The table below lists the outward shift of the neighbours, density of states near the Fermi level and maximum shift of a host atom of 10 point defects in crystals that contain indium, all calculated with PBE in VASP.

```
crystal	crystal structure	defect	mean outward shift of neighbours (Å)	DOS within 0.4 eV of the Fermi level (states/eV per atom)	max. shift of a host atom (Å)
Li2LuIn	Heusler	In vacancy, cell of 31 atoms	-0.032	0.4	0.111
KInSn	half-Heusler	Sn-on-In antisite, cell of 24 atoms	0.010	0.2	0.051
InP3	R-3m	In vacancy, cell of 31 atoms	0.080	0.3	0.174
LaIn5Ir	P4/mmm	La vacancy, cell of 27 atoms	-0.112	0.4	0.148
GaIn2SbAs2	P3m1	In vacancy (next to 4 As), cell of 23 atoms	-0.296	0.4	0.319
Ga2In2SbAs3	R3m	In vacancy (site 2 of 2), cell of 31 atoms	-0.277	0.3	0.310
In	I4/mmm	In vacancy, cell of 26 atoms	-0.054	0.5	0.151
Nb2InC	P6_3/mmc	Nb vacancy, cell of 31 atoms	0.003	0.5	0.084
In2Ni3S2	R-3m	Ni-on-In antisite (6-fold site), cell of 28 atoms	-0.013	0.6	0.043
InAu2BiSb2	R3m	Sb vacancy (10-fold site), cell of 23 atoms	-0.123	0.4	0.863
```

On the whole, the maximum shift of a host atom and the outward shift of the neighbours move in opposite directions: where the maximum shift of a host atom is larger, the outward shift of the neighbours is usually smaller. One exception is the In vacancy in InP3. Its maximum shift of a host atom of 0.174 Å is larger than the 0.111 Å of the In vacancy in Li2LuIn, but its outward shift of the neighbours, at 0.080 Å, is larger than that of the In vacancy in Li2LuIn, at -0.032 Å. The 3 crystals that contain antimony have a mean outward shift of the neighbours of -0.232 Å, while the rest average -0.017 Å. The largest outward shift of the neighbours belongs to the In vacancy in InP3 (0.080 Å), while the In vacancy in GaIn2SbAs2 has the smallest (-0.296 Å).